# Maximum zone-centre phonon frequency without LO shift, formation energy and volume per atom of crystals that contain aluminium

SevenNet-l3i5 calculations in SevenNet give the maximum zone-centre phonon frequency without LO shift, formation energy and volume per atom of the 10 crystals that contain aluminium listed here. The mean atomic mass needs no calculation beyond the formula.

| crystal | structure | max. phonon at Γ, no LO shift (cm⁻¹) | formation energy (eV/atom) | mean atomic mass (u) | volume per atom (Å³) |
|---|---|---|---|---|---|
| AlCu2Ag | P2/m | 255 | -0.0544 | 65 | 14.2 |
| V4AlTe8 | F-43m | 279 | -0.4012 | 96 | 26.7 |
| Al3Cu3Ag2 | P-6m2 | 378 | 0.0375 | 61 | 15.8 |
| Al4Fe2CoRh | P4/mmm | 404 | -0.6393 | 48 | 12.3 |
| Al7Co4Pt | Pmmm | 420 | -0.4892 | 52 | 15.1 |
| Al6CoCu4Rh | P2/m | 455 | -0.3389 | 48 | 13.7 |
| AlCuF4 | Cmmm | 592 | -2.6199 | 28 | 12.5 |
| Al3InO6 | R-3 | 703 | -2.5355 | 29 | 10.4 |
| LaAl2InO6 | R32 | 726 | -2.7164 | 40 | 10.8 |
| TaAlGe2O6 | P4/mmm | 754 | -1.9371 | 45 | 11.8 |

The maximum zone-centre phonon frequency without LO shift ranges from 255 cm⁻¹ for AlCu2Ag to 754 cm⁻¹ for TaAlGe2O6. As a rule, where the maximum zone-centre phonon frequency without LO shift is higher, the mean atomic mass is lower.

TaAlGe2O6 and AlCuF4 run against this: TaAlGe2O6 has the higher maximum zone-centre phonon frequency without LO shift (754 cm⁻¹ against 592 cm⁻¹), yet its mean atomic mass is higher (45 u against 28 u). For the 3 crystals that contain oxygen, the mean maximum zone-centre phonon frequency without LO shift is 728 cm⁻¹. For the rest it is 398 cm⁻¹.